Calculated elastic constant C11 and mean nearest-neighbour distance of crystals that contain nitrogen

The table lists elastic constant C11 and mean nearest-neighbour distance for 6 crystals that contain nitrogen, all calculated with AM05 in VASP 6.6.1.

```
crystal    structure  C11 (GPa)  mean nearest-neighbour distance (Å)
HfN        rock salt     660.22                                2.242
TiN        rock salt     644.46                                2.103
ZrN        rock salt     592.12                                2.275
ScN        rock salt     424.26                                2.236
AlN      zinc blende     287.48                                1.895
LaN        rock salt     214.85                                2.626
```

- Of the crystals in the table, HfN has the highest elastic constant C11, 660.22 GPa, and LaN the lowest elastic constant C11, 214.85 GPa.
- Here, knowing the mean nearest-neighbour distance of a crystal says little about its elastic constant C11.
- In the series TiN 644.46 GPa, ZrN 592.12 GPa, HfN 660.22 GPa, one element is replaced by the next one down its group each time, and the elastic constant C11 does not change in one direction throughout.